### Calculated mean nearest-neighbour distance and surface energy: films that contain gallium

16 films that contain gallium, mean nearest-neighbour distance and surface energy. All values calculated with PET-OMAD-S+D3(BJ) in UPET 0.3.1.

<table>
<tr><th>crystal</th><th>crystal structure</th><th>film</th><th>mean nearest-neighbour distance (Å)</th><th>surface energy (J/m²)</th></tr>
<tr><td>Al4GaSb5(100)</td><td>Imm2</td><td>6.5 Å</td><td>2.64</td><td>0.844</td></tr>
<tr><td>AlGa2Sb3(100)</td><td>I-4m2</td><td>8.8 Å</td><td>2.63</td><td>0.803</td></tr>
<tr><td>Al2GaIn2As5(11-20)</td><td>R3m</td><td>6.2 Å</td><td>2.49</td><td>0.891</td></tr>
<tr><td>Al2Ga4Sb3As3(010)</td><td>Cm</td><td>12.5 Å</td><td>2.49</td><td>0.820</td></tr>
<tr><td>Ga5SbAs4(010)</td><td>Cm</td><td>4.1 Å</td><td>2.43</td><td>0.774</td></tr>
<tr><td>Al2GaAs3(11-20)</td><td>P3m1</td><td>10.1 Å</td><td>2.42</td><td>1.019</td></tr>
<tr><td>AlGa2As3(010)</td><td>Imm2</td><td>18.1 Å</td><td>2.42</td><td>0.924</td></tr>
<tr><td>Ga3In2P5(11-20)</td><td>R3m</td><td>4.0 Å</td><td>2.35</td><td>0.881</td></tr>
<tr><td>Al2GaP3(11-20)</td><td>P3m1</td><td>9.7 Å</td><td>2.32</td><td>1.271</td></tr>
<tr><td>Al4GaP5(100)</td><td>Imm2</td><td>7.7 Å</td><td>2.32</td><td>1.273</td></tr>
<tr><td>Al2Ga3P5(11-20)</td><td>R3m</td><td>7.7 Å</td><td>2.32</td><td>1.224</td></tr>
<tr><td>Ga2BSbAs2(11-20)</td><td>P3m1</td><td>9.7 Å</td><td>2.26</td><td>1.013</td></tr>
<tr><td>GaInN2(11-20)</td><td>P3m1</td><td>10.2 Å</td><td>1.95</td><td>1.733</td></tr>
<tr><td>GaInO3(11-20)</td><td>R3c</td><td>7.9 Å</td><td>1.95</td><td>1.622</td></tr>
<tr><td>ScGaN2(100)</td><td>Pmn2_1</td><td>5.0 Å</td><td>1.92</td><td>1.964</td></tr>
<tr><td>Ga3InN4(010)</td><td>Cm</td><td>6.5 Å</td><td>1.91</td><td>1.967</td></tr>
</table>

The table shows a tendency toward a lower surface energy in crystals with a larger mean nearest-neighbour distance. Compare Al4GaSb5(100) and Ga5SbAs4(010): mean nearest-neighbour distance 2.64 Å against 2.43 Å, surface energy 0.844 J/m² against 0.774 J/m². Here the larger mean nearest-neighbour distance comes with a surface energy that is higher. Compared with Ga2BSbAs2(11-20), Al2GaP3(11-20) too has the larger mean nearest-neighbour distance (2.32 Å against 2.26 Å) but a surface energy that is higher (1.271 J/m² against 1.013 J/m²). The highest surface energy belongs to Ga3InN4(010), at 1.967 J/m². The lowest belongs to Ga5SbAs4(010), at 0.774 J/m².